## Density of states near the Fermi level and work function for a set of films with (110) faces

Calculated density of states near the Fermi level and work function are given for 16 films with (110) faces, using PBE as implemented in CP2K. Before the present calculations, each structure was relaxed with PBEsol.

```
crystal       crystal structure                     film  DOS within 0.2 eV of the Fermi level (states/eV per atom)  work function (eV)
Ti2AlMo(110)            Heusler                    4.4 Å                                                      1.540                4.24
Ba3Sr(110)                Fm-3m                   10.3 Å                                                      1.334                2.44
Sn(110)                I4_1/amd                    6.2 Å                                                      0.938                4.17
Mo5As4(110)                I4/m                    6.8 Å                                                      0.883                4.17
ScRu(110)             CsCl type                   13.4 Å                                                      0.824                4.20
MgRh(110)                     –  11 Å, Rh at the surface                                                      0.806                4.32
Al2RhRu(110)             P4/mmm                    6.3 Å                                                      0.774                4.81
YCu(110)              CsCl type                   12.1 Å                                                      0.735                3.24
Nb2GaRh(110)               Pmmm                   11.6 Å                                                      0.718                4.64
ReTe2(110)                 Pa-3                    9.2 Å                                                      0.691                4.57
MoC(110)            zinc blende                    8.2 Å                                                      0.601                4.93
AlIr(110)             CsCl type                    6.3 Å                                                      0.502                5.19
Al3NiRu(110)               I4mm                    8.6 Å                                                      0.441                4.76
Li2GaPt(110)              F-43m                    8.5 Å                                                      0.377                3.86
ZrTaC2(110)              P4/mmm                    9.1 Å                                                      0.212                3.66
ScN(110)              rock salt                   11.1 Å                                                      0.064                3.13
```

- We find the smallest work function for Ba3Sr(110), 2.44 eV, and the largest for AlIr(110), 5.19 eV.
- We see no systematic dependence of density of states near the Fermi level on work function here.
- The work function barely separates Ti2AlMo(110) (4.24 eV) from MgRh(110) (4.32 eV), whereas the density of states near the Fermi level does (1.540 states/eV per atom versus 0.806 states/eV per atom).